**Crystals with the hcp structure compared by volume per atom and lattice parameter c**

Below are volume per atom and lattice parameter c for 10 crystals with the hcp structure. All numbers come from r2SCAN calculations run in the unnamed code.

\begin{tabular}{lrr}
\hline
crystal & volume per atom (Å³) & c (Å) \\
\hline
Be & 7.91 & 3.5585 \\
Fe & 9.86 & 3.8450 \\
Ni & 10.53 & 4.0761 \\
Os & 14.01 & 4.3198 \\
Tc & 14.21 & 4.3832 \\
Ti & 17.30 & 4.6354 \\
Pt & 15.40 & 4.7602 \\
Zr & 23.50 & 5.1671 \\
Sn & 27.03 & 5.4011 \\
Lu & 29.01 & 5.4536 \\
\hline
\end{tabular}

In general, lattice parameter c and volume per atom go up together here, with a few departures. Compare Pt with Ti. The lattice parameter c of Pt is 4.7602 Å, that of Ti 4.6354 Å, and yet the volume per atom of Pt (15.40 Å³) is smaller than that of Ti (17.30 Å³). The volume per atom ranges from 7.91 Å³ for Be to 29.01 Å³ for Lu.